## Table: density and mean nearest-neighbour distance of crystals of space group P4/nmm that contain tin

I've put the density and mean nearest-neighbour distance of 11 crystals of space group P4/nmm that contain tin into the table below. The figures come from PBEsol calculations run in GPAW. Unlike the other values, the mean atomic mass does not depend on the calculations, only on the formula.

| crystal | mean atomic mass (u) | density (g/cm³) | mean nearest-neighbour distance (Å) |
|---|---|---|---|
| CuSnO2 | 53.6 | 5.634 | 2.0908 |
| ZnSnO2 | 54.0 | 5.432 | 2.1218 |
| Al6AuSn | 59.7 | 5.630 | 2.8554 |
| LiMgPdSn | 64.1 | 6.264 | 2.7669 |
| SrSnP | 79.1 | 4.740 | 2.6456 |
| NaSnSb | 87.8 | 4.535 | 3.0529 |
| NiAgPdSn | 97.9 | 10.689 | 2.6712 |
| NiAg2Sn | 98.3 | 10.129 | 2.6914 |
| Sn | 118.7 | 7.204 | 3.0538 |
| SnPbSe2 | 121.0 | 7.396 | 2.9723 |
| SnPbTe2 | 145.3 | 7.514 | 3.1449 |

Of all the crystals here, SnPbTe2 has the largest mean nearest-neighbour distance (3.1449 Å) and CuSnO2 the smallest (2.0908 Å). In most cases a larger mean nearest-neighbour distance goes with a higher mean atomic mass, although there are exceptions. There are exceptions, such as Al6AuSn compared with NiAgPdSn. The mean nearest-neighbour distance is larger for Al6AuSn, at 2.8554 Å rather than 2.6712 Å, and yet the mean atomic mass is lower, at 59.7 u rather than 97.9 u.